The data set covers 16 crystals that contain lutetium. Their minimum optical phonon frequency, mean nearest-neighbour distance, shear modulus and elastic constant C33 are computed values, from MACE-MPA-0 calculations run in MACE.

\begin{tabular}{lrrrrr}
\hline
crystal & structure & min. optical phonon at Γ (cm⁻¹) & mean nearest-neighbour distance (Å) & shear modulus (GPa) & C33 (GPa) \\
\hline
LuInCu2O4 & P-3m1 & 33.17 & 1.9457 & 35.4 & 271.10 \\
LuYBiP & R3m & 87.96 & 2.8779 & 32.5 & 92.99 \\
LuZrN2 & R-3m & 122.74 & 2.3177 & 161.6 & 421.67 \\
KLuSn2O6 & P4/mmm & -143.10 & 2.1826 & 82.7 & 322.56 \\
LuMgNO & P4/mmm & 168.14 & 2.2160 & 140.6 & 403.97 \\
LuGaO3 & R3 & 97.17 & 2.0359 & 63.6 & 194.85 \\
LuYHg6 & R-3m & 28.14 & 3.0866 & 10.7 & 84.67 \\
NaLiLu2O4 & I-4m2 & 96.40 & 2.2384 & 65.6 & 100.63 \\
LuIn2BiO6 & P-3m1 & 43.55 & 2.1745 & 51.6 & 195.04 \\
LuCo4Ni & P-6m2 & 73.16 & 2.4861 & 66.2 & 286.45 \\
LuNbSiGeO8 & I-4m2 & 120.36 & 1.7758 & 80.9 & 405.27 \\
LuBiO3 & P3m1 & 74.52 & 2.2913 & 21.2 & 180.51 \\
RbLuAsI & R3m & 43.90 & 3.0650 & 6.5 & 11.85 \\
LuSiO & R-3m & 97.28 & 2.2464 & 79.8 & 214.22 \\
Lu2Se2S & P-6m2 & 20.73 & 2.7330 & 20.6 & 154.86 \\
LuScO3 & R-3c & -238.20 & 2.0266 & 57.5 & 142.85 \\
\hline
\end{tabular}

The highest elastic constant C33 in the table belongs to LuZrN2 (421.67 GPa), and the lowest to RbLuAsI (11.85 GPa). Crystals with a higher shear modulus generally also have a higher elastic constant C33, although the pattern is not without exceptions. NaLiLu2O4 and LuInCu2O4 go against this tendency. The shear modulus of NaLiLu2O4 is higher (65.6 GPa compared with 35.4 GPa), but its elastic constant C33, at 100.63 GPa, is lower than the 271.10 GPa of LuInCu2O4. Likewise, LuYBiP has a higher shear modulus than Lu2Se2S (32.5 GPa versus 20.6 GPa), whilst its elastic constant C33 is lower (92.99 GPa versus 154.86 GPa). NaLiLu2O4 (65.6 GPa) and LuCo4Ni (66.2 GPa) are almost matched in shear modulus, yet their elastic constant C33 differs noticeably, at 100.63 GPa and 286.45 GPa respectively. In the phonon frequency table, a negative entry stands for an imaginary frequency. Such a frequency means that the structure is unstable in the form given.